**Defect formation energy, outward shift of the neighbours and maximum shift of a host atom of point defects in crystals that contain nitrogen**

The table lists defect formation energy, outward shift of the neighbours and maximum shift of a host atom for 14 point defects in crystals that contain nitrogen. We compute every value with PBEsol, running VASP 6.6.1.

```
crystal	crystal structure	defect	defect formation energy (eV)	mean outward shift of neighbours (Å)	max. shift of a host atom (Å)
GaInN2	P3m1	In vacancy (site 1 of 2), +2.4% biaxial strain in the (0001) plane, cell of 31 atoms	6.2	0.150	0.20
AlB5N6	R3	N vacancy (site 1 of 4), cell of 47 atoms	7.1	0.142	0.16
AlInSbN	R3m	In-on-Al antisite, cell of 28 atoms	1.2	0.127	0.20
Al3InPN3	Cm	In-on-Al antisite (site 1 of 3), cell of 24 atoms	1.8	0.120	0.26
Mg2SiSnN4	I-4	N vacancy, cell of 31 atoms	3.4	0.102	0.20
ZrTi3N4	Pm-3m	Ti vacancy, cell of 31 atoms	3.6	0.084	0.10
CrMoN2	P3m1	N vacancy (site 4 of 4), cell of 31 atoms	1.5	0.055	0.12
Y2ScAlN4	R3m	N vacancy (next to 6 Y), cell of 31 atoms	3.8	0.048	0.06
WMoN2	Imm2	Mo vacancy (site 2 of 2), cell of 23 atoms	-0.7	0.026	0.11
Ti2CN	Pmmn	N-on-C antisite, cell of 32 atoms	-2.0	0.009	0.02
Nb6C5N	P-31m	N-on-C antisite (site 3 of 3), cell of 36 atoms	-1.8	0.007	0.03
TaNb3N4	Pmm2	Ta-on-Nb antisite (site 1 of 3), cell of 32 atoms	0.0	-0.009	0.01
ZnN2O6	Pa-3	O vacancy, cell of 35 atoms	1.5	-0.098	0.27
AlGaIn2N4	P3m1	Ga-on-In antisite (site 2 of 2), cell of 32 atoms	-1.4	-0.145	0.17
```

If we scan the defect formation energy column, the N vacancy in AlB5N6 comes out on top and the N-on-C antisite in Ti2CN ends up at the bottom. Defect formation energy and outward shift of the neighbours tend to move together here: a higher defect formation energy usually comes with a larger outward shift of the neighbours. One exception shows up with the N vacancy in Y2ScAlN4 and the In-on-Al antisite in AlInSbN: the N vacancy in Y2ScAlN4 has the higher defect formation energy (3.8 eV against 1.2 eV), and still its outward shift of the neighbours is smaller, 0.048 Å against 0.127 Å. The defects are neutral, and their energies are for atoms exchanged with the pure elements.